Calculated values of density and volume per atom for 9 crystals that contain gallium are given below. All runs used PBEsol in Quantum ESPRESSO.

| crystal | structure | density (g/cm³) | volume per atom (Å³) |
|---|---|---|---|
| AlGaO3 | R3 | 5.04 | 9.5 |
| ScAl4GaN6 | Cm | 3.81 | 11.1 |
| ScAlGaN3 | Cm | 4.25 | 12.0 |
| AlGa2AsN4 | P-42m | 5.10 | 12.1 |
| Ga8AsN7 | P3m1 | 6.06 | 12.5 |
| Hf4GaN3 | P6_3/mmc | 12.95 | 13.2 |
| GaCd2AgO4 | I-4 | 6.55 | 14.8 |
| Ga3Sb2N | I-4m2 | 5.95 | 21.7 |
| AlGaIn2Sb4 | Pm | 5.36 | 31.5 |

At the top of the range for volume per atom stood AlGaIn2Sb4 with 31.5 Å³, and at the bottom stood AlGaO3 with 9.5 Å³. The table showed a tendency for the density to be higher in crystals whose volume per atom was larger.

AlGaIn2Sb4 and Hf4GaN3 were one exception. Although AlGaIn2Sb4 had the larger volume per atom (31.5 Å³, against 13.2 Å³ for Hf4GaN3), its density of 5.36 g/cm³ was lower than the 12.95 g/cm³ of Hf4GaN3. The density follows from the mean atomic mass and the volume per atom: divide the first, in u, by the second, in Å³, and multiply by 1.6605 to obtain g/cm³.